Table of bulk modulus and elastic constant C44 for crystals of three elements

We calculated the bulk modulus and elastic constant C44 of 12 crystals of three elements with PBE+D3(BJ), using VASP. The table collects the results.

```
crystal   structure  bulk modulus (GPa)  C44 (GPa)
Nb2SeS3        P3m1                  55          2
HgPbSe2         R3m                  24          2
Ga2PBr          R3m                  27          5
In2SeS        P-3m1                  28          9
Be2PI          P3m1                  41         10
GaInS2         P3m1                  32         11
Hf4SeS7        P3m1                  39         12
TaMoS4        P-6m2                  61         14
Mo2Te3Se       P3m1                  50         27
ScInO3         P3m1                 105         29
BiSbSe3         R3m                  41         30
PtSeS          P3m1                  68         50
```

Crystals with a higher elastic constant C44 mostly have a higher bulk modulus too. Compare GaInS2 and Nb2SeS3. The elastic constant C44 of GaInS2 is higher, 11 GPa against 2 GPa, but its bulk modulus is lower: 32 GPa against 55 GPa. The bulk modulus ranges from 24 GPa for HgPbSe2 up to 105 GPa for ScInO3.